### The mean nearest-neighbour distance and maximum atomic spin moment of crystals that contain nickel

Using VASP at the PBEsol level, we obtain the mean nearest-neighbour distance and maximum atomic spin moment for 18 crystals that contain nickel. The table below summarizes them. The mean atomic mass does not come from the calculations. It follows directly from the formula.

```
crystal        structure  mean atomic mass (u)  mean nearest-neighbour distance (Å)  max. spin moment of an atom (μB)
GdNiBi      half-Heusler                 141.6                                 2.78                              6.81
NiReGe      half-Heusler                 105.8                                 2.42                              0.70
Mn2NiPtSb2         P-62m                 101.2                                 2.60                              3.52
Ta4Co7Ni            C2/m                  99.6                                 2.47                              0.20
CoNi4Pd2Pt          P4mm                  87.7                                 2.49                              1.90
Mn2CoNiSb2           R3m                  78.5                                 2.49                              3.39
Ni7Pt               C2/m                  75.7                                 2.47                              0.70
CoNi2Mo2            I4mm                  73.6                                 2.50                              1.10
MnCoNiPd            P4mm                  69.7                                 2.50                              3.47
Fe2NiRu             R-3m                  67.9                                 2.50                              2.16
NbZn2Ni9          P4/mmm                  62.7                                 2.49                              0.40
Co4NiCu5          P4/mmm                  61.2                                 2.41                              1.48
FeCo2Ni4            R-3m                  58.4                                 2.44                              2.41
FeCo2Ni             C2/m                  58.1                                 2.39                              2.57
Fe3CoNi8            C2/m                  58.0                                 2.45                              2.79
FeNi3               C2/m                  58.0                                 2.46                              2.61
BaV2Ni2O8            R-3                  37.3                                 1.85                              1.34
NiN2O6              Pa-3                  20.3                                 1.35                              1.55
```

The mean nearest-neighbour distance spans a range from 1.35 Å for NiN2O6 to 2.78 Å for GdNiBi. On the whole, the mean nearest-neighbour distance grows with the mean atomic mass, although the trend admits exceptions. NiReGe and Fe2NiRu depart from the trend. With a mean atomic mass of 105.8 u, NiReGe exceeds Fe2NiRu (67.9 u), yet the mean nearest-neighbour distance of NiReGe, 2.42 Å, is smaller than that of Fe2NiRu, 2.50 Å.